The values in the table are not measured but calculated: maximum atomic spin moments for 10 crystals of four elements, obtained with mBJ in VASP. Before these calculations, the structures were relaxed with a different method, PBEsol. Unlike the other columns, the mean atomic mass comes straight from the formula and not from the calculations.

```
crystal    structure  mean atomic mass (u)  max. spin moment of an atom (μB)
CaMgMnO4        I4mm                 26.19                              2.57
Mg2FeNiF8       Immm                 26.26                              3.79
TiNi4SiO8      F-43m                 31.34                              1.76
ZrTiMn2O6         R3                 34.50                              4.58
TiNi4GeO8      F-43m                 34.52                              1.76
LaAlFe2O6         R3                 37.36                              3.99
Sr2MnSnO6      P-3m1                 44.49                              2.70
HfTiNb2O8      I-42m                 45.01                              0.90
Cs2NaFeF6      Fm-3m                 45.86                              4.27
Sr2MnPbO6      P-3m1                 53.34                              2.70
```

In this table, the mean atomic mass and the maximum atomic spin moment show no clear relation. The 3 crystals that contain iron have a mean maximum atomic spin moment of 4.02 μB. The others have a mean of 2.42 μB.